# A comparison of change in volume per atom, distance to the site's neighbours and maximum gap near the Fermi level among point defects in crystals that contain germanium

The table below lists the change in volume per atom, distance to the site's neighbours and maximum gap near the Fermi level of 7 point defects in crystals that contain germanium, calculated with r2SCAN+D3(BJ) in VASP 6.6.1.

```
crystal   crystal structure                      defect  change in volume (%)  mean distance to neighbours (Å)  max. gap near the Fermi level (eV)
GeSeS                  P3m1  Sb-doped, cell of 27 atoms                  2.50                            2.600                                 0.3
Mg8SiGe3              Pm-3m  Ca-doped, cell of 24 atoms                  2.74                            2.821                                 0.5
GeSnS4                 P3m1                    6.25% Cl                  1.13                            2.656                                 0.8
GeS2               P4_2/nmc   I-doped, cell of 24 atoms                  5.69                            2.708                                 1.2
MgGeP2                I-42d                      25% Ag                 -1.20                            2.477                                 1.3
GeSiC2                P-6m2  Al-doped, cell of 36 atoms                 -1.04                            1.892                                 1.4
SiGe3O8                C2/m                    16.7% Ga                  1.28                            1.944                                 3.3
```

There is a general trend for the maximum gap near the Fermi level to fall as the distance to the site's neighbours rises, although it does not hold for every crystal. I-doped GeS2 goes against the trend when set beside Sb-doped GeSeS. Its distance to the site's neighbours is larger, 2.708 Å against 2.600 Å, while its maximum gap near the Fermi level is larger, 1.2 eV against 0.3 eV. Mean maximum gap near the Fermi level: 0.8 eV for the 3 crystals that contain sulfur, 1.6 eV for all others.